## A table of maximum zone-centre phonon frequency without LO shift and Debye temperature for crystals of two elements

We used VASP 6.6.1 with PBEsol to calculate the maximum zone-centre phonon frequency without LO shift and Debye temperature of 10 crystals of two elements. The table shows what came out.

| crystal | structure | max. phonon at Γ, no LO shift (cm⁻¹) | elastic Debye temperature (K) |
|---|---|---|---|
| LaB6 | Pm-3m | 1292 | 804.7 |
| TiBe | CsCl type | 490 | 643.9 |
| ScAl3 | Cu3Au type | 338 | 622.0 |
| TiF2 | fluorite | 367 | 561.5 |
| OsSe2 | Pa-3 | 276 | 411.3 |
| Al2Pd | antifluorite | 283 | 345.7 |
| Ge3Sn | P-4m2 | 255 | 290.9 |
| Y2S3 | P-3m1 | 309 | 253.0 |
| Sr2Hg | I4/mmm | 118 | 158.0 |
| Rb3Sb | P6_3/mmc | 93 | 116.4 |

Of all the crystals in the table, LaB6 has the highest Debye temperature (804.7 K) and Rb3Sb the lowest (116.4 K). Crystals with a higher maximum zone-centre phonon frequency without LO shift mostly also have a higher Debye temperature. One case that goes against this is Y2S3 compared with OsSe2. With a maximum zone-centre phonon frequency without LO shift of 309 cm⁻¹ against 276 cm⁻¹, Y2S3 has the higher maximum zone-centre phonon frequency without LO shift, but its Debye temperature of 253.0 K is lower than the 411.3 K of OsSe2.